The band gap, electron affinity, mean nearest-neighbour distance and ionisation energy of 16 films with (110) faces were calculated with r2SCAN in the unnamed plane-wave code, and the results are collected in the following table.

```
crystal          crystal structure                    film  band gap (eV)  electron affinity (eV)  mean nearest-neighbour distance (Å)  ionisation energy (eV)
SnSiO4(110)                 C222_1                  15.3 Å           3.27                   5.399                               1.6808                   8.668
HfSiO4(110)               I4_1/amd                   9.4 Å           5.07                   3.145                               1.7111                   8.217
ThSiO4(110)                      –  13 Å, O at the surface           4.82                   2.489                               1.7540                   7.310
ZrO2(110)                   P2_1/c                   3.6 Å           4.29                   2.419                               1.9845                   6.709
Ga2Ag2TeS3(110)                  –  8 Å, Te at the surface           2.12                   3.685                               2.3762                   5.805
SnPbO3(110)                   Cmcm                   9.3 Å           2.10                   3.456                               2.0905                   5.558
Li2S(110)             antifluorite                   6.1 Å           3.66                   1.876                               2.4014                   5.538
HfCu2Se3(110)                 C2/m                  11.2 Å           1.02                   4.446                               2.4016                   5.468
BiAsSe(110)                   Pnma                   3.5 Å           0.56                   4.634                               2.5596                   5.190
Pb7Se2S5(110)                 C2/m                   8.2 Å           1.41                   3.490                               2.7409                   4.896
Pb2SeS(110)                   P4mm                   9.2 Å           1.20                   3.490                               2.8248                   4.685
MgZnO2(110)                 P4/mmm                  17.0 Å           1.98                   2.636                               2.1116                   4.617
GaAlN2(110)                      –  8 Å, Al at the surface           1.46                   2.979                               2.0386                   4.438
ScPdSb(110)           half-Heusler                   4.4 Å           0.65                   3.439                               2.5829                   4.090
YScInN3(110)                  I4mm                   9.4 Å           1.20                   2.570                               2.2468                   3.769
YSc3InN5(110)                 I4mm                   9.2 Å           1.09                   2.500                               2.2171                   3.594
```

The highest ionisation energy in the table belongs to SnSiO4(110) (8.668 eV), the lowest ionisation energy to YSc3InN5(110) (3.594 eV). Band gap and ionisation energy are positively correlated in this set: crystals whose band gap is larger mostly have a higher ionisation energy. One exception concerns GaAlN2(110) and HfCu2Se3(110). The band gap is larger for GaAlN2(110) (1.46 eV) than for HfCu2Se3(110) (1.02 eV), whereas the ionisation energy is lower for GaAlN2(110) (4.438 eV) than for HfCu2Se3(110) (5.468 eV). The mean ionisation energy is 8.065 eV for the 3 crystals that contain silicon and 4.951 eV for all other crystals in the table.